Calculated mean nearest-neighbour distance, elastic constant C12 and maximum zone-centre phonon frequency without LO shift for crystals of space group P-6m2 that contain sulfur

Below are 9 crystals of space group P-6m2 that contain sulfur. For each one, the table gives mean nearest-neighbour distance, elastic constant C12 and maximum zone-centre phonon frequency without LO shift. The values come from MACE-MPA-0 calculations in MACE 0.3.16.

```
crystal    mean nearest-neighbour distance (Å)  C12 (GPa)  max. phonon at Γ, no LO shift (cm⁻¹)
Al2GaInS6                                2.460      106.9                                459.22
ZrMoCS                                   2.304      123.6                                421.25
Sc2Se2S                                  2.633       70.1                                391.82
MnMoCS                                   2.199       77.8                                372.44
Y2Se2S                                   2.790       67.1                                365.33
GaInBi2S6                                2.563       62.3                                319.66
La2Se2S                                  2.920       64.9                                312.00
Y2Te2S                                   2.928       47.4                                309.17
Ni2SeS                                   2.427      105.6                                214.19
```

The elastic constant C12 ranges from 47.4 GPa for Y2Te2S to 123.6 GPa for ZrMoCS. Sort the crystals by mean nearest-neighbour distance. The elastic constant C12 then mostly falls along the list. So a larger mean nearest-neighbour distance tends to go with a lower elastic constant C12. Compare Al2GaInS6 with MnMoCS. Al2GaInS6 has the larger mean nearest-neighbour distance: 2.460 Å against 2.199 Å. Its elastic constant C12 is higher, though: 106.9 GPa against 77.8 GPa.

Keep in mind that some of these crystals exist only on paper. The calculations do not show which ones can be made.